For 16 crystals of space group C2/m I calculated the longitudinal speeds of sound with MACE-MPA-0, using MACE, and the following table sets out the results. The mean atomic mass in the table is not a result of the calculations. It follows directly from the formula.

| crystal | mean atomic mass (u) | longitudinal speed of sound (km/s) |
|---|---|---|
| YSc5N6 | 33.14 | 9.12 |
| Sc3GaN4 | 32.58 | 8.58 |
| Zr5CN4 | 52.42 | 7.99 |
| ZrAl5C6 | 24.85 | 7.68 |
| Ta2NbAl9 | 58.14 | 7.09 |
| La2AlFeO6 | 45.66 | 6.30 |
| YScIn2N4 | 52.44 | 6.03 |
| Li2YScS4 | 34.50 | 5.40 |
| Sc3HfAl2Ga2 | 63.35 | 5.26 |
| Pt2W3Si4 | 117.11 | 5.17 |
| Y2Re4Si2BC | 100.16 | 5.01 |
| Ba2TaBiO6 | 76.06 | 4.86 |
| Pt6Si3Ge | 132.74 | 4.39 |
| LaYRu4Sb4 | 111.91 | 4.23 |
| Mg2CdHg3O6 | 71.57 | 3.89 |
| ScMnAu4 | 147.96 | 3.65 |

If I compare two crystals from the table, the one with the higher longitudinal speed of sound more often than not has the lower mean atomic mass. I would point to Pt2W3Si4 and Mg2CdHg3O6 as a case that goes against this. Although Pt2W3Si4 has the higher longitudinal speed of sound (5.17 km/s, compared with 3.89 km/s), its mean atomic mass (117.11 u) is higher than that of Mg2CdHg3O6 (71.57 u). Likewise, Ta2NbAl9 has a higher longitudinal speed of sound than Li2YScS4, at 7.09 km/s compared with 5.40 km/s, while its mean atomic mass, 58.14 u, is higher than that of Li2YScS4, which is 34.50 u. A near match in longitudinal speed of sound, 5.26 km/s for Sc3HfAl2Ga2 and 5.17 km/s for Pt2W3Si4, does not carry over to the mean atomic mass, which is 63.35 u and 117.11 u.